Computed density of states near the Fermi level, distance to the site's neighbours and change in volume per atom across point defects in crystals that contain nitrogen

Calculations with PBE in GPAW 26.7.0 gave the density of states near the Fermi level, distance to the site's neighbours and change in volume per atom of 17 point defects in crystals that contain nitrogen, which are listed here.

| crystal | crystal structure | defect | DOS within 0.4 eV of the Fermi level (states/eV per atom) | mean distance to neighbours (Å) | change in volume (%) |
|---|---|---|---|---|---|
| NbMoN2 | P3m1 | 25% Se | 0.51 | 2.6659 | 14.82 |
| TiN | rock salt | 25% O | 0.49 | 2.1297 | 0.59 |
| Zr2N | rutile | 25% Nb | 0.49 | 2.1811 | -4.28 |
| HfTi2N3 | Immm | 16.7% P | 0.43 | 2.4365 | 10.70 |
| HfTiN2 | Cmmm | Pb-doped, cell of 24 atoms | 0.39 | 2.4299 | 5.86 |
| Ti2NbCN2 | P-3m1 | 25% Ta | 0.38 | 2.1721 | 0.11 |
| WN | WC type | 25% Sb | 0.37 | 2.3838 | 10.90 |
| Cu2NF | P-4m2 | 25% C | 0.33 | 1.8973 | -0.82 |
| Ti2CN | R-3m | 12.5% Zr | 0.32 | 2.2207 | 3.65 |
| ZrN | rock salt | 12.5% C | 0.32 | 2.2799 | 1.04 |
| Zr3Hf2N5 | C2/m | 20% C | 0.29 | 2.2771 | 1.63 |
| TaW2CN2 | Cm | 25% P | 0.28 | 2.3496 | 7.84 |
| TaWN2 | Pmm2 | 25% Hf, +1% biaxial strain in the (010) plane | 0.27 | 2.2600 | 1.12 |
| ZrHfN2 | P-6m2 | 25% C | 0.26 | 2.2852 | 2.03 |
| Hf4C3N | Pm-3m | Nb-doped, cell of 32 atoms | 0.21 | 2.2795 | -0.82 |
| HfWN2 | P-6m2 | 25% Zr | 0.18 | 2.3635 | 0.25 |
| TaNbN2 | Pmm2 | 25% Sb, −1% biaxial strain in the (010) plane | 0.13 | 2.3518 | 1.42 |

The largest distance to the site's neighbours in the table belongs to NbMoN2 with 25% Se, at 2.6659 Å. The smallest distance to the site's neighbours belongs to Cu2NF with 25% C, at 1.8973 Å. As a rule, though with exceptions, the crystals with a larger distance to the site's neighbours also have a larger change in volume per atom. The tendency does not hold for HfWN2 with 25% Zr and Ti2CN with 12.5% Zr. The distance to the site's neighbours of HfWN2 with 25% Zr is larger, 2.3635 Å against 2.2207 Å, but its change in volume per atom, 0.25 %, is smaller than that of Ti2CN with 12.5% Zr, 3.65 %. One more deviation occurs between Nb-doped Hf4C3N and TiN with 25% O. Despite the larger distance to the site's neighbours of Nb-doped Hf4C3N (2.2795 Å, compared with 2.1297 Å for TiN with 25% O), its change in volume per atom is smaller: -0.82 % against 0.59 %.